A comparison of volume per atom, density and band gap in crystals that contain bromine

Using VASP with PBEsol, the volume per atom, density and band gap were calculated for 12 crystals that contain bromine, and the results are collected in the table below.

```
crystal              volume per atom (Å³)  density (g/cm³)  band gap (eV)
CrInBr3 (P2_1/c)                    27.27            4.952          0.208
Ag3SBr (Fmm2)                       21.27            6.802          0.331
Cs2InAgBrCl5 (I4mm)                 28.72            4.312          0.589
CsKAgBiI5Br (Imm2)                  40.94            4.881          0.669
K2PtBr6 (P4/mnc)                    29.63            4.688          1.351
Zn3Br4F2 (I4/mmm)                   23.98            4.261          1.634
Cs12Br5Cl3O2 (R32)                  40.06            4.018          2.093
K2AgBr3 (P-3m1)                     30.06            3.920          2.378
MgBr2 (rutile)                      26.27            3.880          3.104
Cs3YBr6 (Fm-3m)                     45.09            3.562          4.070
Na3LiBr4 (Pm-3m)                    24.70            3.324          4.191
Na5Br2Cl3 (Immm)                    23.53            2.689          4.207
```

The volume per atom ranges from 21.27 Å³ for Ag3SBr up to 45.09 Å³ for Cs3YBr6. In this table, there is no clear relation between the band gap and the volume per atom. For the crystals that contain caesium, 4 in total, the mean volume per atom is 38.70 Å³. For the rest it is 25.84 Å³.